# Computed bulk modulus, Young's modulus, longitudinal speed of sound and Debye temperature of crystals of space group I-42m

This table collects bulk modulus, Young's modulus, longitudinal speed of sound and Debye temperature for 16 crystals of space group I-42m, each calculated with MACE-MPA-0 in MACE.

| crystal | bulk modulus (GPa) | Young's modulus (GPa) | longitudinal speed of sound (km/s) | elastic Debye temperature (K) |
|---|---|---|---|---|
| In2CdGeBi4 | 32 | 21.87 | 2.467 | 107 |
| KNa2PS4 | 23 | 24.73 | 4.239 | 246 |
| MnCu2PbS4 | 56 | 25.26 | 3.629 | 161 |
| LiMn2InTe4 | 30 | 28.49 | 3.095 | 157 |
| KLi2PS4 | 29 | 39.33 | 4.967 | 328 |
| Mg2AlCuTe4 | 43 | 41.86 | 3.855 | 202 |
| BaLi2GeSe4 | 32 | 42.50 | 3.570 | 220 |
| In2CdGeSb4 | 42 | 42.85 | 3.424 | 177 |
| Li2MnSnS4 | 41 | 45.33 | 4.634 | 286 |
| Li2ZnSnS4 | 40 | 52.01 | 4.646 | 303 |
| In2CdGeAs4 | 52 | 53.53 | 3.871 | 214 |
| Al4GeSb2Te | 52 | 62.15 | 4.584 | 266 |
| In2CdGeP4 | 67 | 68.07 | 4.735 | 273 |
| Ba6SiGeO10 | 74 | 88.51 | 4.607 | 314 |
| GaCu2BS4 | 89 | 92.82 | 5.687 | 378 |
| Be3HgO4 | 152 | 178.72 | 6.100 | 513 |

As a rule, the entries with a higher bulk modulus are also those with a higher Young's modulus. Compare MnCu2PbS4 with Li2ZnSnS4. MnCu2PbS4 has the higher bulk modulus, 56 GPa against 40 GPa, and still its Young's modulus of 25.26 GPa is lower than the 52.01 GPa of Li2ZnSnS4. The highest Young's modulus in the table belongs to Be3HgO4, at 178.72 GPa, and the lowest to In2CdGeBi4, at 21.87 GPa. Along the series In2CdGeP4 68.07 GPa, In2CdGeAs4 53.53 GPa, In2CdGeSb4 42.85 GPa, In2CdGeBi4 21.87 GPa, where one element moves down its group, the Young's modulus falls at each step.